Using VASP 6.6.1 at the PBEsol level, the Debye temperature, density, Poisson's ratio and estimated Vickers hardness were obtained for 9 crystals that contain aluminium. They are listed below.

```
crystal      structure  elastic Debye temperature (K)  density (g/cm³)  Poisson's ratio  estimated Vickers hardness (GPa)
AlGa2InSb4       P-42m                         235.37            5.283           0.2749                              3.90
Al3InSb4         P-43m                         252.81            4.640           0.2796                              3.98
Al3InSb2As2       Amm2                         285.19            4.490           0.2791                              4.54
Al3Sb2P          I-4m2                         328.21            3.772           0.2779                              4.91
Al3GaSbAs3        Pmm2                         335.51            4.231           0.2661                              5.52
AlGa2In3P6          Pm                         359.50            4.256           0.2736                              6.05
Al3As2P         Cmc2_1                         412.34            3.284           0.2790                              6.03
Al2InP2N          P3m1                         441.48            3.669           0.2970                              6.81
AlBP2              R3m                         687.62            2.615           0.2281                             10.83
```

AlGa2InSb4 has the highest density in the table (5.283 g/cm³) and AlBP2 the lowest (2.615 g/cm³). On the whole, the Debye temperature is lower where the density is higher. The tendency does not hold for AlGa2In3P6 and Al3Sb2P. Although AlGa2In3P6 has the higher density of the two (4.256 g/cm³, 3.772 g/cm³), its Debye temperature of 359.50 K is higher than the 328.21 K of Al3Sb2P. Crystals that contain phosphorus (5 of them) have an average density of 3.519 g/cm³, and the others one of 4.661 g/cm³.